## Mean nearest-neighbour distance and surface energy across a set of films with (100) faces

Below are the mean nearest-neighbour distance and surface energy of 16 films with (100) faces. All values come from calculations with PBEsol in Quantum ESPRESSO.

```
crystal          crystal structure    film  mean nearest-neighbour distance (Å)  surface energy (J/m²)
Sc2GeTe4(100)                I-4m2  11.7 Å                                2.779                  0.298
GeO2(100)                   rutile   8.9 Å                                1.855                  1.062
NbGaO4(100)                   C2/m  17.9 Å                                1.890                  1.271
Hf2Si3Ge(100)                   C2   8.8 Å                                2.603                  1.881
TiTaSi2Ge2(100)                 C2   4.3 Å                                2.577                  1.593
Cr2In(100)                  I4/mmm   9.0 Å                                2.363                  2.055
NiCu(100)                     C2/m   4.0 Å                                2.421                  1.962
PdF2(100)                 P4_2/mnm  12.0 Å                                2.090                  0.463
TiNbCu2(100)                  P2/m  14.4 Å                                2.614                  2.359
NiGe(100)                     Pnma  10.6 Å                                2.342                  2.022
AlB2N3(100)                  I-4m2   4.1 Å                                1.580                  2.630
SrNiCuAs2(100)               I-4m2   4.1 Å                                2.453                  0.876
HfTiO4(100)                 Pmn2_1   5.8 Å                                1.836                  0.412
IrO2(100)                   rutile   4.5 Å                                1.944                  2.115
VBS4(100)                      I-4  10.1 Å                                1.941                  0.269
Ni5Pt(100)                    C2/m  18.4 Å                                2.462                  2.457
```

At 2.630 J/m², the surface energy of AlB2N3(100) is the highest in the set. That of VBS4(100), 0.269 J/m², is the lowest. The mean nearest-neighbour distance gives no clear indication of the surface energy here. Nearly equal in mean nearest-neighbour distance, at 2.453 Å and 2.462 Å, SrNiCuAs2(100) and Ni5Pt(100) still differ clearly in surface energy, at 0.876 J/m² and 2.457 J/m².